**Results for crystals of three elements: minimum optical phonon frequency, volume per atom and electronic permittivity**

For 12 crystals of three elements, minimum optical phonon frequency, volume per atom and electronic permittivity were calculated with PBEsol using the unnamed code. The results are given below.

```json
[
  {"crystal": "RbBiF6 (R-3)", "min. optical phonon at Γ (cm⁻¹)": 58, "volume per atom (Å³)": 17.461, "electronic relative permittivity": 2.27},
  {"crystal": "TiGeO4 (P6_3mc)", "min. optical phonon at Γ (cm⁻¹)": -50, "volume per atom (Å³)": 22.624, "electronic relative permittivity": 2.65},
  {"crystal": "YHO2 (Pmn2_1)", "min. optical phonon at Γ (cm⁻¹)": 114, "volume per atom (Å³)": 11.275, "electronic relative permittivity": 3.71},
  {"crystal": "Mg3ZnO4 (P4/mmm)", "min. optical phonon at Γ (cm⁻¹)": 143, "volume per atom (Å³)": 9.450, "electronic relative permittivity": 3.74},
  {"crystal": "WSnO5 (Pmc2_1)", "min. optical phonon at Γ (cm⁻¹)": 37, "volume per atom (Å³)": 15.990, "electronic relative permittivity": 3.88},
  {"crystal": "Ca2MgS3 (Cc)", "min. optical phonon at Γ (cm⁻¹)": 48, "volume per atom (Å³)": 27.404, "electronic relative permittivity": 3.89},
  {"crystal": "MgTiO3 (P4mm)", "min. optical phonon at Γ (cm⁻¹)": 87, "volume per atom (Å³)": 12.240, "electronic relative permittivity": 4.22},
  {"crystal": "Cs2SeBr6 (Fm-3m)", "min. optical phonon at Γ (cm⁻¹)": 38, "volume per atom (Å³)": 33.802, "electronic relative permittivity": 4.50},
  {"crystal": "Ba4PbO5 (I4/m)", "min. optical phonon at Γ (cm⁻¹)": -218, "volume per atom (Å³)": 19.953, "electronic relative permittivity": 5.29},
  {"crystal": "Si7GeC8 (P3m1)", "min. optical phonon at Γ (cm⁻¹)": 95, "volume per atom (Å³)": 10.524, "electronic relative permittivity": 7.29},
  {"crystal": "HfSO (P2_13)", "min. optical phonon at Γ (cm⁻¹)": 104, "volume per atom (Å³)": 14.994, "electronic relative permittivity": 7.33},
  {"crystal": "HfSi2N4 (R3m)", "min. optical phonon at Γ (cm⁻¹)": 119, "volume per atom (Å³)": 10.122, "electronic relative permittivity": 7.34}
]
```

A larger volume per atom mostly goes with a lower minimum optical phonon frequency in this table. Cs2SeBr6 and Ba4PbO5 do not follow this tendency. Cs2SeBr6 has the larger volume per atom (33.802 Å³ against 19.953 Å³), but its minimum optical phonon frequency is higher (38 cm⁻¹ against -218 cm⁻¹). The highest minimum optical phonon frequency in the table belongs to Mg3ZnO4 (143 cm⁻¹), the lowest to Ba4PbO5 (-218 cm⁻¹). Table note: a negative phonon frequency is an imaginary frequency. Its presence means the structure is not stable in this form.